The following table reports calculated density and density of states near the Fermi level for 13 crystals of four elements, obtained with PBEsol in Quantum ESPRESSO.

| crystal | structure | density (g/cm³) | DOS within 0.2 eV of the Fermi level (states/eV per atom) |
|---|---|---|---|
| Li2NbOsS6 | R-3 | 4.759 | 0.71 |
| Mn6AlAuC2 | P4/mmm | 8.627 | 0.70 |
| TiNi2PtSi4 | Pm | 7.248 | 0.58 |
| Nb3VC2N2 | P3m1 | 7.614 | 0.58 |
| Al4Ni3Cu2Ru | P3m1 | 6.332 | 0.49 |
| Sr2NiReO6 | I4/m | 7.160 | 0.47 |
| Nb3VCN3 | P3m1 | 7.756 | 0.42 |
| NbW2MoC4 | Pmm2 | 11.938 | 0.36 |
| Zr3HfAl2C2 | P3m1 | 6.543 | 0.33 |
| Hf2NbCN2 | Imm2 | 11.940 | 0.31 |
| MgIn2GeO6 | P4/mmm | 6.499 | 0.27 |
| Sr2VAlO6 | P4/mmm | 5.298 | 0.08 |
| Ga2InSb2As | P3m1 | 5.567 | 0.07 |

Within this set, the density of states near the Fermi level and the density show no clear relation to each other. Among the crystals considered, Li2NbOsS6 has the highest density of states near the Fermi level (0.71 states/eV per atom), whereas Ga2InSb2As has the lowest density of states near the Fermi level (0.07 states/eV per atom). The mean density of states near the Fermi level is 0.27 states/eV per atom among the 3 crystals that contain oxygen and 0.45 states/eV per atom among the remaining ones.